For 16 crystals that contain lanthanum, this entry gives density and formation energy as obtained from PET-OMAD-S calculations in UPET.

| crystal | structure | density (g/cm³) | formation energy (eV/atom) |
|---|---|---|---|
| La5Sb3 | P6_3/mcm | 6.920 | -0.967 |
| La2Sb | I4/mmm | 6.975 | -0.906 |
| BaLaBi | Imm2 | 7.121 | -0.638 |
| LaSc3N4 | Pm-3m | 5.205 | -1.527 |
| La2Al2Au6SiSn | C2/m | 11.526 | -0.587 |
| LaSi | Pnma | 5.594 | -0.778 |
| LaC2 | I4/mmm | 5.443 | 0.052 |
| LaHg | CsCl type | 9.980 | -0.658 |
| LaY4Mg5 | P4/mmm | 3.759 | -0.106 |
| La2CdS4 | I-42d | 5.434 | -1.537 |
| LaIn2N3 | P-3m1 | 7.999 | -0.287 |
| NaLaZn2Ag2 | Cm | 6.567 | -0.137 |
| La3Sc | Imm2 | 6.270 | -0.007 |
| La4SbP3 | Pm-3m | 5.554 | -1.257 |
| SrLa3 | Cu3Au type | 5.599 | 0.149 |
| La3ScAs4 | Pm-3m | 5.856 | -1.303 |

Between LaY4Mg5, at 3.759 g/cm³, and La2Al2Au6SiSn, at 11.526 g/cm³, lie all other densities of the table. Sorting the table by formation energy does not bring the densities into any clear order.